Calculations with PBE in VASP were carried out for 12 crystals of space group I4/mmm, and the resulting Young's modulus and Poisson's ratio are collected below.

```
crystal      Young's modulus (GPa)  Poisson's ratio
Sr5Ca3                       16.71             0.29
Cs2CdF4                      35.12             0.31
Ba2PbO4                     109.72             0.28
K5Ca2P3                      34.72             0.24
Cs2CdCl4                     19.01             0.31
Pb5Te4S                      58.55             0.25
TaNb2                       128.64             0.38
Cs5Ca2As3                    25.49             0.26
Na2Li4CdCl8                  32.32             0.27
Sr3Ca5                       18.46             0.29
Sr4P2O                       82.03             0.23
NbMo2                       257.14             0.31
```

At the ends of the range of the Poisson's ratio stand TaNb2 (0.38) and Sr4P2O (0.23). No consistent tendency linking the Poisson's ratio to the Young's modulus is observed in the table.